### Distance to the site's neighbours and maximum gap near the Fermi level of point defects in crystals that contain zinc

For 10 point defects in crystals that contain zinc, distance to the site's neighbours and maximum gap near the Fermi level were calculated with PBEsol, using VASP 6.6.1. The table gives the results.

| crystal | crystal structure | defect | mean distance to neighbours (Å) | max. gap near the Fermi level (eV) |
|---|---|---|---|---|
| ZnSiO3 | R32 | Al-doped, cell of 40 atoms | 1.9194 | 3.3 |
| MgZnO2 | R-3m | Ga-doped, cell of 28 atoms | 2.0823 | 2.3 |
| ZnS | R3m | 6.67% Au | 2.4240 | 1.5 |
| MgZnTe2 | P-4m2 | Ag-doped, cell of 32 atoms | 2.7395 | 1.5 |
| MgZn2O3 | P31m | Al-doped, cell of 36 atoms | 1.8034 | 1.3 |
| MgZn3O4 | Pm | 25% N | 1.9789 | 1.0 |
| MgZn5O6 | P3m1 | 6.67% Ga | 1.8883 | 0.5 |
| ZnSiN2 | P3m1 | S-doped, +3.6% biaxial strain in the (0001) plane, cell of 36 atoms | 2.1009 | 0.4 |
| MgZn3Cd4O8 | Pm | 12.5% Ga | 1.8898 | 0.2 |
| Zn3Te2Se | P3m1 | 16.7% Ga | 2.7559 | 0.2 |

Of all entries, Zn3Te2Se with 16.7% Ga shows the largest distance to the site's neighbours (2.7559 Å) and Al-doped MgZn2O3 the smallest (1.8034 Å). No clear link between maximum gap near the Fermi level and distance to the site's neighbours appears here. Of the crystals listed, 6 contain oxygen. For them the distance to the site's neighbours averages 1.9270 Å. The remaining crystals average 2.5051 Å.